# Computed volume per atom and maximum atomic spin moment of selected crystals that contain vanadium

For 15 crystals that contain vanadium, the volume per atom and maximum atomic spin moment were calculated in VASP 6.6.1 with PBE+U. The results are tabulated here. The mean atomic mass is not a calculated result. It follows from the formula.

```
crystal	mean atomic mass (u)	volume per atom (Å³)	max. spin moment of an atom (μB)
V2HgPt2O8 (Fddd)	63.13	14.5	0.0
HfV2SnO8 (I-42m)	43.92	10.7	1.1
V2WO8 (Cm)	37.61	13.3	0.0
Ti4V2Ag3O13 (C2/m)	37.50	12.0	1.5
BaSr2V6O18 (C222)	33.56	15.8	0.0
SrV4Fe3O12 (C2/m)	32.55	10.7	3.7
V2Mn9FeO16 (C2/m)	32.43	12.1	4.6
V2Cu3O8 (P-1)	32.35	14.4	0.5
V8ZnCo3O16 (C2)	32.35	11.2	2.7
RbVMn3O9 (P-6c2)	31.80	16.3	3.2
NaV3Fe2O8 (R3m)	29.68	11.6	4.3
Na4V7NiO16 (Pm)	27.26	10.6	1.9
CaVOF4 (Fdd2)	26.14	15.4	1.1
Na5VO5 (C2/c)	22.35	13.6	0.0
NaVBe4O7 (P6_3mc)	17.07	8.5	0.0
```

Sorting by the maximum atomic spin moment gives no recognizable order in the volume per atom. Averaged over the 3 crystals that contain iron, the maximum atomic spin moment is 4.2 μB. Averaged over the others, it is 1.0 μB.